The table lists the mean nearest-neighbour distance, band gap and density of 9 crystals that contain sulfur, calculated with WC in GPAW. Do not count the mean atomic mass among the results. You can work it out from the formula.

```json
[
  {"crystal": "NbS", "structure": "WC type", "mean nearest-neighbour distance (Å)": 2.5032, "band gap (eV)": 0.0, "mean atomic mass (u)": 62.48, "density (g/cm³)": 6.82},
  {"crystal": "RbBiS2", "structure": "R-3m", "mean nearest-neighbour distance (Å)": 2.9515, "band gap (eV)": 1.3, "mean atomic mass (u)": 89.64, "density (g/cm³)": 5.31},
  {"crystal": "Cd2SeS", "structure": "Pmn2_1", "mean nearest-neighbour distance (Å)": 2.5480, "band gap (eV)": 0.6, "mean atomic mass (u)": 83.96, "density (g/cm³)": 5.30},
  {"crystal": "HfSF2", "structure": "P4/mmm", "mean nearest-neighbour distance (Å)": 2.1533, "band gap (eV)": 1.5, "mean atomic mass (u)": 62.14, "density (g/cm³)": 5.01},
  {"crystal": "ZnS2", "structure": "Pa-3", "mean nearest-neighbour distance (Å)": 2.2186, "band gap (eV)": 1.3, "mean atomic mass (u)": 43.17, "density (g/cm³)": 4.20},
  {"crystal": "AlInS3", "structure": "R3c", "mean nearest-neighbour distance (Å)": 2.4207, "band gap (eV)": 1.6, "mean atomic mass (u)": 47.60, "density (g/cm³)": 4.10},
  {"crystal": "Mg2Cd2SeS3", "structure": "Amm2", "mean nearest-neighbour distance (Å)": 2.4852, "band gap (eV)": 1.6, "mean atomic mass (u)": 56.07, "density (g/cm³)": 3.81},
  {"crystal": "CaZrS3", "structure": "R32", "mean nearest-neighbour distance (Å)": 2.5888, "band gap (eV)": 1.4, "mean atomic mass (u)": 45.50, "density (g/cm³)": 3.26},
  {"crystal": "CsAlS2", "structure": "Fd-3m", "mean nearest-neighbour distance (Å)": 2.6952, "band gap (eV)": 1.8, "mean atomic mass (u)": 56.00, "density (g/cm³)": 2.86}
]
```

In this set, NbS has the highest density: 6.82 g/cm³. CsAlS2 lies at the other end, with 2.86 g/cm³. Now compare density and band gap. Crystals with a higher density mostly have a smaller band gap. This is a tendency, not a strict rule. The trend does not hold for every pair. Compare AlInS3 with CaZrS3. The density of AlInS3 is 4.10 g/cm³, that of CaZrS3 is 3.26 g/cm³. But the band gap of AlInS3 is larger, at 1.6 eV against 1.4 eV.